The following values are calculated, not measured: surface energy and work function for 9 films that contain molybdenum, obtained with PBEsol in Quantum ESPRESSO.

| crystal | crystal structure | film | surface energy (J/m²) | work function (eV) |
|---|---|---|---|---|
| W2MoSi6(110) | I4/mmm | 4.5 Å | 2.47 | 4.494 |
| TiMo(110) | CsCl type | 4.4 Å | 2.40 | 4.554 |
| MnMo(010) | Cmmm | 6.4 Å | 2.95 | 4.713 |
| Ta2WMo2(100) | C2/m | 13.0 Å | 3.26 | 4.069 |
| WMoSi3Ge(010) | Amm2 | 9.1 Å | 2.33 | 4.378 |
| Ta2W2Mo(010) | Fmm2 | 9.1 Å | 3.04 | 4.832 |
| W3Mo2(110) | I4/mmm | 8.9 Å | 3.40 | 4.838 |
| W4Mo(0001) | R-3m | 18.2 Å | 3.84 | 4.209 |
| WMo3N4(11-20) | P-6m2 | 4.3 Å | 2.75 | 4.157 |

The surface energy ranges from 2.33 J/m² for WMoSi3Ge(010) to 3.84 J/m² for W4Mo(0001). In this set of crystals, the work function and the surface energy do not appear to be related in any clear way.